### Crystals of space group C2/c and their volume per atom and minimum optical phonon frequency

Here we collect the volume per atom and minimum optical phonon frequency of 10 crystals of space group C2/c. The values come from calculations with SevenNet-l3i5, run in SevenNet.

<table>
<tr><th>crystal</th><th>volume per atom (Å³)</th><th>min. optical phonon at Γ (cm⁻¹)</th></tr>
<tr><td>Co5B2</td><td>9.220</td><td>103.5</td></tr>
<tr><td>Fe5B2</td><td>9.615</td><td>104.5</td></tr>
<tr><td>GaAuO3</td><td>12.714</td><td>46.9</td></tr>
<tr><td>CdSi2SnO6</td><td>13.369</td><td>58.3</td></tr>
<tr><td>ScAuO3</td><td>13.406</td><td>93.4</td></tr>
<tr><td>GdNbS4</td><td>22.405</td><td>64.1</td></tr>
<tr><td>In2CuSn2</td><td>24.320</td><td>31.5</td></tr>
<tr><td>Sr3Si2P4</td><td>25.219</td><td>59.1</td></tr>
<tr><td>Sr3Si2As4</td><td>27.586</td><td>48.3</td></tr>
<tr><td>Sr3Si2Sb4</td><td>32.725</td><td>29.5</td></tr>
</table>

Fe5B2 has the highest minimum optical phonon frequency in the table, 104.5 cm⁻¹. Sr3Si2Sb4 has the lowest, 29.5 cm⁻¹. There is an inverse trend between the volume per atom and the minimum optical phonon frequency. Crystals with a larger volume per atom mostly show a lower minimum optical phonon frequency.

GdNbS4 and GaAuO3 break the pattern. The volume per atom is 22.405 Å³ for GdNbS4 and 12.714 Å³ for GaAuO3. The minimum optical phonon frequency is 64.1 cm⁻¹ for GdNbS4 and 46.9 cm⁻¹ for GaAuO3, so that of GdNbS4 is higher. Sr3Si2As4 likewise goes against the tendency when set beside In2CuSn2. Its volume per atom of 27.586 Å³ exceeds the 24.320 Å³ of In2CuSn2. However, the minimum optical phonon frequency of Sr3Si2As4 is higher: 48.3 cm⁻¹, against 31.5 cm⁻¹ for In2CuSn2. With 13.369 Å³ and 13.406 Å³, CdSi2SnO6 and ScAuO3 hardly differ in volume per atom. In minimum optical phonon frequency they clearly do, with 58.3 cm⁻¹ and 93.4 cm⁻¹. Along Sr3Si2P4 59.1 cm⁻¹, Sr3Si2As4 48.3 cm⁻¹, Sr3Si2Sb4 29.5 cm⁻¹, only one element is replaced, each time by the next one down its group. Each step lowers the minimum optical phonon frequency.